Crystals that contain gallium, calculated formation energy and density of states near the Fermi level

The table below gives the formation energy and density of states near the Fermi level of 12 crystals that contain gallium, which I calculated with PBEsol in VASP 6.6.1.

| crystal | structure | formation energy (eV/atom) | DOS within 0.2 eV of the Fermi level (states/eV per atom) |
|---|---|---|---|
| Ga2Pd | I4/mcm | -0.44 | 0.399 |
| Ga3RuC4 | Immm | 0.76 | 0.176 |
| ScTaGa2As2 | F222 | -0.46 | 0.389 |
| Y3Ga2Ir2Sb2 | C2/m | -0.78 | 0.466 |
| GaInAsN | Cm | -0.04 | 0.091 |
| GaRh3Ge2 | P6/mmm | -0.48 | 0.404 |
| Ga2PN | R-3m | 0.08 | 0.273 |
| Ga4FeIr3 | Im-3m | -0.35 | 0.228 |
| AlGaAuP3 | P3m1 | -0.21 | 0.324 |
| Ga4CuIr | I422 | -0.25 | 0.432 |
| MnGaPt2 | Heusler | -0.44 | 0.515 |
| Ga3Au | Fm-3m | -0.04 | 0.318 |

The formation energy ranges from -0.78 eV/atom for Y3Ga2Ir2Sb2 to 0.76 eV/atom for Ga3RuC4. Where the formation energy is higher, the density of states near the Fermi level tends to be lower.

Ga4CuIr goes against this. Its formation energy is higher than that of ScTaGa2As2 (-0.25 eV/atom against -0.46 eV/atom), yet its density of states near the Fermi level is higher (0.432 states/eV per atom against 0.389 states/eV per atom). Another case I noted: the formation energy of MnGaPt2 is higher than that of GaRh3Ge2 (-0.44 eV/atom and -0.48 eV/atom), while its density of states near the Fermi level, at 0.515 states/eV per atom, is higher than the 0.404 states/eV per atom I obtained for GaRh3Ge2. The calculations do not establish that each of these crystals can be made, and some of them are purely hypothetical.